## Electron affinity, minimum direct gap and surface energy calculated for films with (110) faces

The table below gives the electron affinity, minimum direct gap and surface energy for 9 films with (110) faces. All values were obtained from LDA calculations carried out in CP2K 2026.2.

```
crystal       crystal structure    film  electron affinity (eV)  minimum direct gap (eV)  surface energy (J/m²)
CsKO(110)          half-Heusler   7.0 Å                     1.7                     1.05                    0.3
In2SbAs(110)              I-42d  13.4 Å                     4.3                     0.52                    0.6
BAs(110)            zinc blende  11.8 Å                     5.1                     1.17                    1.9
InN(110)            zinc blende   3.6 Å                     4.7                     1.19                    1.4
TiO2(110)                rutile   9.7 Å                     6.4                     1.39                    1.1
GaSb(110)           zinc blende  17.3 Å                     4.2                     0.60                    0.7
ScAsO4(110)            I4_1/amd   9.5 Å                     4.7                     3.40                    1.1
ZnTe(110)           zinc blende   8.6 Å                     3.3                     1.99                    0.4
InAs(110)           zinc blende  10.8 Å                     4.3                     0.60                    0.6
```

With a surface energy of 1.9 J/m², BAs(110) stands at the upper end of the range, while CsKO(110), at 0.3 J/m², marks the lower end. For the majority of entries, a crystal whose surface energy is higher than that of another also has a larger electron affinity. For InN(110) and TiO2(110) the trend is reversed: InN(110) has the higher surface energy of the two (1.4 J/m² against 1.1 J/m²), while its electron affinity is smaller (4.7 eV against 6.4 eV).